Crystals with the hcp structure compared by transverse speed of sound, mean nearest-neighbour distance and lattice parameter c

Each row of the table belongs to one of 8 crystals with the hcp structure and shows its transverse speed of sound, mean nearest-neighbour distance and lattice parameter c, as LAMMPS calculates them with MEAM.

```
crystal  transverse speed of sound (km/s)  mean nearest-neighbour distance (Å)  c (Å)
Ir                                   3.14                               2.7108  4.452
Pd                                   2.10                               2.7405  4.530
Pt                                   1.87                               2.7597  4.563
Al                                   3.46                               2.8324  4.795
Li                                   3.13                               3.1079  5.082
Zr                                   2.43                               3.1696  5.125
Mg                                   3.29                               3.1914  5.197
Y                                    2.28                               3.5682  5.762
```

The smallest mean nearest-neighbour distance belongs to Ir (2.7108 Å), the largest mean nearest-neighbour distance to Y (3.5682 Å). Sorted by mean nearest-neighbour distance, the crystals stand in exactly the same order as sorted by lattice parameter c.